**Data for crystals of space group P-6m2: Fermi velocity, volume per atom, formation energy and density of states near the Fermi level**

Listed below are 9 crystals of space group P-6m2 with their Fermi velocity, volume per atom, formation energy and density of states near the Fermi level. All values were computed with optB88-vdW using VASP.

| crystal | mean Fermi velocity (×10⁵ m/s) | volume per atom (Å³) | formation energy (eV/atom) | DOS within 0.2 eV of the Fermi level (states/eV per atom) |
|---|---|---|---|---|
| Pd3Pt | 2.4 | 15.440 | 0.0243 | 2.3 |
| NbVC2 | 4.2 | 12.050 | -0.4230 | 0.6 |
| V2CN | 3.9 | 10.356 | -0.8393 | 0.6 |
| VMoN2 | 4.0 | 9.446 | -0.9617 | 0.5 |
| NbMoN2 | 4.6 | 10.669 | -0.8668 | 0.5 |
| BSbN2 | 4.6 | 12.544 | 1.4706 | 0.5 |
| Au3Pt | 8.9 | 17.389 | 0.0222 | 0.4 |
| Ti2CN | 4.3 | 11.627 | -1.3155 | 0.4 |
| Zn3Pt | 7.6 | 15.171 | -0.1926 | 0.4 |

The volume per atom ranges from 9.446 Å³ for VMoN2 to 17.389 Å³ for Au3Pt. The table shows a broad positive relation between volume per atom and formation energy: a larger volume per atom usually accompanies a higher formation energy.

The trend does not hold for Au3Pt relative to BSbN2: volume per atom 17.389 Å³ against 12.544 Å³, formation energy 0.0222 eV/atom against 1.4706 eV/atom. The crystal with the larger volume per atom thus has the lower formation energy. For the 3 members that contain platinum, the mean volume per atom is 16.000 Å³. For all other members it is 11.115 Å³.